**Crystals that contain zinc compared by Poisson's ratio, elastic constant C44 and shear modulus**

Here we compare 19 crystals that contain zinc. For each one the table gives the Poisson's ratio, elastic constant C44 and shear modulus. The values come from PET-MAD-S 1.6 calculations in UPET.

| crystal | Poisson's ratio | C44 (GPa) | shear modulus (GPa) |
|---|---|---|---|
| Zn3Cd2SeS4 (R3m) | 0.34 | 19.05 | 23 |
| TiZn (CsCl type) | 0.38 | 67.84 | 29 |
| Zn4SeO7 (F-43m) | 0.39 | 56.44 | 31 |
| ZnPt (P4/mmm) | 0.34 | 94.89 | 65 |
| ThZn2 (P6/mmm) | 0.28 | 34.79 | 35 |
| Mg3ZnSe4 (R-3m) | 0.27 | 34.89 | 37 |
| Zn6CdTe4Se3 (R3m) | 0.29 | 20.51 | 24 |
| ZnAg2SiS4 (I-4) | 0.39 | 15.25 | 15 |
| ZnSnSb2 (I-42d) | 0.27 | 32.13 | 24 |
| HfZnN2 (R-3m) | 0.31 | 49.96 | 90 |
| TiZnCl6 (R-3) | 0.23 | 21.33 | 21 |
| Zn3Hg3Te5Se (P3m1) | 0.32 | 15.36 | 17 |
| Zn2Hg2SeS3 (P3m1) | 0.35 | 17.30 | 20 |
| ZnPb2Te3 (I4/mmm) | 0.29 | 6.31 | 16 |
| Li2ZnAl (Heusler) | 0.27 | 59.56 | 21 |
| HfZnCu2Se4 (I-42m) | 0.40 | 21.17 | 15 |
| NaZnP (P6_3mc) | 0.28 | 6.59 | 21 |
| Sr2ZnP2 (I4/mmm) | 0.31 | 4.84 | 17 |
| Zn5HgTe4Se2 (P3m1) | 0.30 | 19.10 | 23 |

ZnPt has the highest elastic constant C44 in the table, at 94.89 GPa. Sr2ZnP2 has the lowest, at 4.84 GPa. Crystals with a higher elastic constant C44 mostly have a higher shear modulus as well.

NaZnP has an elastic constant C44 of 6.59 GPa and a shear modulus of 21 GPa. HfZnCu2Se4 has a higher elastic constant C44, 21.17 GPa. Its shear modulus, 15 GPa, is nonetheless lower. This pair goes against the trend. Another exception comes from Li2ZnAl and Zn6CdTe4Se3. The elastic constant C44 of Li2ZnAl is 59.56 GPa, and that of Zn6CdTe4Se3 is 20.51 GPa. So Li2ZnAl has the higher elastic constant C44. Still, its shear modulus of 21 GPa is lower than the 24 GPa of Zn6CdTe4Se3.